## Computed formation energy and mean nearest-neighbour distance for a set of crystals of space group Amm2

The table lists the formation energy and mean nearest-neighbour distance of 12 crystals of space group Amm2. We calculate all values with PET-OMat-S in UPET 0.3.1. The results do not establish that every crystal here can be made, and some are known only from calculations.

```
crystal	formation energy (eV/atom)	mean nearest-neighbour distance (Å)
Ti3Ga2Ni3B	-0.34	2.3437
GaB3Sb4	0.39	2.3468
Mn2Fe5Co	0.05	2.4445
ZrCoSi4	-0.33	2.4669
Ti2TaNi3Ge3	-0.54	2.4716
CoCu4IrWMo	0.20	2.5019
ZrV2W3Si3	-0.33	2.5300
La2Ni5Cu5	-0.26	2.5455
ZrWSi4	-0.27	2.5698
ZrTa5NiGe2	-0.28	2.6404
W2SiGe3	0.00	2.6703
Zr3Ta3Sn4	-0.11	2.8553
```

Of all entries, GaB3Sb4 shows the highest formation energy, at 0.39 eV/atom, while Ti2TaNi3Ge3 shows the lowest formation energy, at -0.54 eV/atom. No systematic connection between formation energy and mean nearest-neighbour distance appears in these data.